Calculated band gap and ionisation energy for films with (0001) faces

For 9 films with (0001) faces we calculated the band gap and ionisation energy with PBE+D3(BJ) in CP2K, and the table collects those values. We took the structures as relaxed with PBE and then ran the calculations on them.

```json
[
  {"crystal": "SiO2(0001)", "crystal structure": "P3_221", "film": "5.5 Å", "band gap (eV)": 3.905, "ionisation energy (eV)": 8.392},
  {"crystal": "ZnSnO3(0001)", "crystal structure": "R-3", "film": "14.3 Å", "band gap (eV)": 1.646, "ionisation energy (eV)": 7.041},
  {"crystal": "Lu2O3(0001)", "crystal structure": "P-3m1", "film": "17.3 Å", "band gap (eV)": 3.750, "ionisation energy (eV)": 6.461},
  {"crystal": "Si3N4(0001)", "crystal structure": "P6_3/m", "film": "5.9 Å", "band gap (eV)": 2.517, "ionisation energy (eV)": 6.351},
  {"crystal": "GaInO3(0001)", "crystal structure": "R-3", "film": "19.1 Å", "band gap (eV)": 1.499, "ionisation energy (eV)": 6.213},
  {"crystal": "In2O3(0001)", "crystal structure": "R-3c", "film": "4.9 Å", "band gap (eV)": 1.155, "ionisation energy (eV)": 5.682},
  {"crystal": "La2O3(0001)", "crystal structure": "P-3m1", "film": "6.2 Å", "band gap (eV)": 3.799, "ionisation energy (eV)": 5.595},
  {"crystal": "MgSiO3(0001)", "crystal structure": "R-3", "film": "9.1 Å", "band gap (eV)": 4.371, "ionisation energy (eV)": 5.283},
  {"crystal": "K2O(0001)", "crystal structure": "P-3", "film": "4.5 Å", "band gap (eV)": 0.534, "ionisation energy (eV)": 1.632}
]
```

Knowing the band gap of a crystal in this table doesn't really tell you much about its ionisation energy. Averaged over the 3 crystals that contain silicon, the band gap is 3.598 eV, while the others come to 2.064 eV.